### Crystals of space group Fddd, calculated density, mean nearest-neighbour distance and minimum optical phonon frequency

For 9 crystals of space group Fddd, the density, mean nearest-neighbour distance and minimum optical phonon frequency were calculated with PET-OMAD-S, using UPET 0.3.1. The values are given in the table below.

| crystal | density (g/cm³) | mean nearest-neighbour distance (Å) | min. optical phonon at Γ (cm⁻¹) |
|---|---|---|---|
| TiSi2 | 4.18 | 2.5239 | 162.4 |
| Al2Ru | 6.27 | 2.5650 | 124.2 |
| Ga2Ru | 9.61 | 2.5512 | 73.1 |
| NaC8 | 2.06 | 1.5686 | 58.6 |
| In2Ru | 10.18 | 2.7803 | 41.1 |
| ZrAl2 | 4.36 | 2.6942 | 25.9 |
| AgAuTe | 9.36 | 2.6745 | -27.0 |
| AgAuSe | 9.69 | 2.5375 | -39.6 |
| BaC8 | 3.47 | 1.6045 | -214.6 |

A higher density tends to go with a larger mean nearest-neighbour distance in this table. This does not hold for AgAuSe and ZrAl2. The density of AgAuSe is higher (9.69 g/cm³ against 4.36 g/cm³), but its mean nearest-neighbour distance is smaller (2.5375 Å against 2.6942 Å). In2Ru is found to have the highest density in the table (10.18 g/cm³), while NaC8 has the lowest (2.06 g/cm³). Averaged over the 3 crystals that contain ruthenium, the density is 8.69 g/cm³, and averaged over the others, 5.52 g/cm³. Along Al2Ru 6.27 g/cm³, Ga2Ru 9.61 g/cm³, In2Ru 10.18 g/cm³, where only one element moves down its group, each step is accompanied by a rise in the density. A negative entry in the phonon frequency table stands for an imaginary frequency. Where one occurs, the structure is regarded as not stable in this form.